Maximum zone-centre phonon frequency without LO shift, Young's modulus, c-axis phonon-limited resistivity at 300 K and electron mean free path at 300 K of crystals that contain aluminium

The table below contains 10 crystals that contain aluminium. For each of them it gives the maximum zone-centre phonon frequency without LO shift, Young's modulus, c-axis phonon-limited resistivity at 300 K and electron mean free path at 300 K, which were calculated with PBEsol using the unnamed plane-wave code.

| crystal | max. phonon at Γ, no LO shift (cm⁻¹) | Young's modulus (GPa) | c-axis phonon-limited resistivity at 300 K (μΩ cm) | electron mean free path at 300 K (nm) |
|---|---|---|---|---|
| Ti2AlCu (P4mm) | 296 | 162.1 | 68 | 2.9 |
| TiAl2Rh (P4/mmm) | 388 | 180.0 | 35 | 5.4 |
| BaAl3Cu (I4mm) | 278 | 91.7 | 29 | 6.6 |
| Ti4Al3 (P6/mmm) | 500 | 231.6 | 16 | 7.2 |
| TiAl2Ag (P-6m2) | 330 | 163.3 | 67 | 8.3 |
| Ta2Al3Pt (R-3m) | 549 | 302.9 | 16 | 8.5 |
| TiAlNiRu (P4mm) | 411 | 251.0 | 44 | 15.5 |
| Al2Ir (P-62m) | 436 | 210.7 | 17 | 20.1 |
| Al3CoAg (P3m1) | 373 | 184.0 | 11 | 23.7 |
| Al2PtRu (P4/mmm) | 337 | 288.8 | 4 | 70.3 |

Crystals with a higher Young's modulus mostly have a higher maximum zone-centre phonon frequency without LO shift as well, though not in every case. Al2PtRu and Al2Ir go against this tendency. The Young's modulus of Al2PtRu (288.8 GPa) is higher than that of Al2Ir (210.7 GPa), yet its maximum zone-centre phonon frequency without LO shift (337 cm⁻¹) is lower than the maximum zone-centre phonon frequency without LO shift of Al2Ir (436 cm⁻¹).